**Band gaps across crystals of space group Cmmm**

We calculate the band gaps of 13 crystals of space group Cmmm with GLLB-SC, using GPAW, and collect the results in the table below. Before these calculations, the crystal structures are relaxed with PBEsol. The mean atomic mass follows from the formula alone and is not a result of the calculations.

| crystal | band gap (eV) | mean atomic mass (u) |
|---|---|---|
| Y3InN4 | 2.57 | 54.70 |
| Ge3SnO8 | 3.03 | 38.72 |
| ZrGeO4 | 3.67 | 37.98 |
| HfGeO4 | 3.89 | 52.52 |
| ZrSiO4 | 4.01 | 30.55 |
| HfTiO4 | 4.27 | 48.39 |
| HfSiGe2O8 | 4.49 | 39.99 |
| HfSiO4 | 4.54 | 45.10 |
| HfSnO4 | 4.86 | 60.20 |
| Mg5ZnO6 | 5.14 | 23.57 |
| ZnCd3F8 | 5.87 | 46.22 |
| Al7InN8 | 6.14 | 25.98 |
| ZrHfO4 | 6.72 | 55.62 |

The mean atomic mass and the band gap show no clear relation in this table. The band gap ranges from 2.57 eV for Y3InN4 to 6.72 eV for ZrHfO4. Along HfSiO4 4.54 eV, HfGeO4 3.89 eV, HfSnO4 4.86 eV, one element descends its group, while the band gap follows no consistent direction.